## Results for crystals that contain magnesium: elastic constant C12, shear modulus and density

We calculated elastic constant C12, shear modulus and density for 14 crystals that contain magnesium with PET-MAD-S 1.6 in UPET, and the results are collected in the table below.

```
crystal     structure  C12 (GPa)  shear modulus (GPa)  density (g/cm³)
Mg2GeSnAs4        I-4         43                 25.1            4.263
CsMg4AsN2      P4/mmm         13                 26.8            3.468
MgAl7            R-3m         53                 37.3            2.663
SrMg2Sb2        P-3m1         23                 26.3            4.164
MgZn4S5         I-4m2         33                 30.8            3.675
MgIn             R-3m         28                 17.3            5.084
Mg3Cd5SeS7        R3m         47                 16.4            3.931
MgHg2Te2Se       P3m1         30                  9.0            6.410
MgZnSnSe4         I-4         20                 17.6            4.566
MgCdSe2         P-4m2         28                 17.1            4.451
MgHg7Se2S6       P3m1         47                 13.6            6.948
Mg4TeS3          P3m1         40                 18.6            2.655
MgCuP          P4/nmm         34                 47.9            4.421
MgSiN2           P3m1         99                 97.7            3.091
```

- The highest density in the table belongs to MgHg7Se2S6, at 6.948 g/cm³, and the lowest to Mg4TeS3, at 2.655 g/cm³.
- Sorting by shear modulus mostly sorts by density in reverse: crystals with a higher shear modulus generally show a lower density.
- The trend breaks for MgCuP and Mg4TeS3. With 47.9 GPa against 18.6 GPa, the shear modulus of MgCuP is higher, while its density of 4.421 g/cm³ is higher than the 2.655 g/cm³ of Mg4TeS3.
- MgZnSnSe4 and Mg3Cd5SeS7 do not follow the trend either. The shear modulus of MgZnSnSe4 is higher (17.6 GPa versus 16.4 GPa), while its density is higher (4.566 g/cm³ versus 3.931 g/cm³ for Mg3Cd5SeS7).
- For density, the mean is 5.261 g/cm³ across the 5 crystals that contain selenium and 3.720 g/cm³ across the others.